Using GPAW with WC, we obtained the band gap and ionisation energy of 6 films that contain zinc, listed in the table below. All crystals entered the calculations in structures previously relaxed with LDA.

| crystal | crystal structure | film | band gap (eV) | ionisation energy (eV) |
|---|---|---|---|---|
| Zn2TeSe(11-20) | P3m1 | 6.1 Å | 2.113 | 5.627 |
| ZnSiAsP(11-20) | R3m | 3.8 Å | 1.383 | 5.620 |
| Zn2AsBr(11-20) | R3m | 10.1 Å | 0.776 | 4.965 |
| Mg2ZnO3(10-10) | P-3m1 | 5.1 Å | 1.994 | 5.738 |
| ZnO(100) | P4_2/mnm | 8.3 Å | 1.147 | 5.616 |
| ZnCd2Sn3O9(0001) | – | 15 Å, Zn at the surface | 1.546 | 7.082 |

Crystals with a higher ionisation energy mostly have a larger band gap as well. Compare ZnCd2Sn3O9(0001) and Zn2TeSe(11-20): the ionisation energy is 7.082 eV for ZnCd2Sn3O9(0001) and 5.627 eV for Zn2TeSe(11-20), while the band gap is 1.546 eV and 2.113 eV. Against the tendency, the band gap of ZnCd2Sn3O9(0001) is smaller. No crystal in the table exceeds the ionisation energy of ZnCd2Sn3O9(0001), and none falls below that of Zn2AsBr(11-20). The ionisation energy barely separates Zn2TeSe(11-20) (5.627 eV) from ZnSiAsP(11-20) (5.620 eV), while the band gap does: 2.113 eV against 1.383 eV. The 3 crystals that contain oxygen have a mean ionisation energy of 6.145 eV, the others one of 5.404 eV.